## Films that contain silver: density of states near the Fermi level and net spin moment per atom

Each row of the table is one of 8 films that contain silver. The columns hold density of states near the Fermi level and net spin moment per atom. These were obtained from calculations with PBE in VASP 6.6.1.

```
crystal         crystal structure                     film  DOS within 0.2 eV of the Fermi level (states/eV per atom)  net moment per atom (μB)
Fe2Ag3(001)                     –  10 Å, Fe at the surface                                                        1.2                     1.240
CoAg(11-20)                     –   8 Å, Ag at the surface                                                        1.1                     0.872
FeAgAu2(101)                    –  10 Å, Fe at the surface                                                        0.8                     0.819
Ni5Ag2(100)                  C2/m                    5.1 Å                                                        1.2                     0.443
Ni2AgAu(010)                 C2/m                    6.9 Å                                                        1.1                     0.260
NiAg2Pd(110)                 Pmmm                    6.9 Å                                                        1.0                     0.172
Ti5Al9Ag6(100)                  –  10 Å, Ag at the surface                                                        0.8                     0.097
Al2CoAg(110)               P4/mmm                    8.2 Å                                                        0.5                     0.021
```

Consider the 3 crystals that contain nickel. Their density of states near the Fermi level averages 1.1 states/eV per atom. The remaining crystals average 0.9 states/eV per atom. As a rule, the net spin moment per atom is larger in crystals whose density of states near the Fermi level is higher. Ni5Ag2(100) and CoAg(11-20) are an example of an exception. Although the density of states near the Fermi level of Ni5Ag2(100) is higher, at 1.2 states/eV per atom against 1.1 states/eV per atom, its net spin moment per atom is smaller, at 0.443 μB against 0.872 μB.